Calculations with SevenNet at the SevenNet-l3i5 level have now been completed for 11 point defects in crystals that contain oxygen, and the table gives their distance to the site's neighbours and change in volume per atom.

<table>
<tr><th>crystal</th><th>crystal structure</th><th>defect</th><th>mean distance to neighbours (Å)</th><th>change in volume (%)</th></tr>
<tr><td>MgSn2PbO6</td><td>R3</td><td>Cl-doped, cell of 30 atoms</td><td>2.67</td><td>5.51</td></tr>
<tr><td>LaCuTeO</td><td>P4/nmm</td><td>25% Mg</td><td>2.87</td><td>3.59</td></tr>
<tr><td>TiSiO4</td><td>Cmmm</td><td>Ta-doped, cell of 24 atoms</td><td>1.98</td><td>1.86</td></tr>
<tr><td>ZrO2</td><td>P2_1/c</td><td>Ag-doped, cell of 24 atoms</td><td>2.26</td><td>1.25</td></tr>
<tr><td>IrO2</td><td>Pa-3</td><td>F-doped, cell of 24 atoms</td><td>2.09</td><td>1.09</td></tr>
<tr><td>Ba2LaNbO6</td><td>C2/m</td><td>F-doped, cell of 30 atoms</td><td>2.36</td><td>0.70</td></tr>
<tr><td>ZnCdO2</td><td>P3m1</td><td>11.1% Sn</td><td>2.11</td><td>0.16</td></tr>
<tr><td>SiGe3O8</td><td>Immm</td><td>11.1% B</td><td>1.98</td><td>0.14</td></tr>
<tr><td>Mg3Zn2HgO6</td><td>C2</td><td>N-doped, cell of 36 atoms</td><td>2.01</td><td>0.07</td></tr>
<tr><td>B6O</td><td>R-3m</td><td>25% N</td><td>1.48</td><td>-0.07</td></tr>
<tr><td>ZnPt3O6</td><td>Cmmm</td><td>Co-doped, cell of 40 atoms</td><td>1.99</td><td>-0.95</td></tr>
</table>

The largest distance to the site's neighbours in the table belongs to LaCuTeO with 25% Mg, at 2.87 Å, and the smallest to B6O with 25% N, at 1.48 Å. With some exceptions, the crystals whose change in volume per atom is larger also show a larger distance to the site's neighbours. For Ta-doped TiSiO4 and ZnCdO2 with 11.1% Sn, things go the other way: Ta-doped TiSiO4 leads in change in volume per atom with 1.86 % against 0.16 %, but its distance to the site's neighbours is smaller, at 1.98 Å compared with 2.11 Å.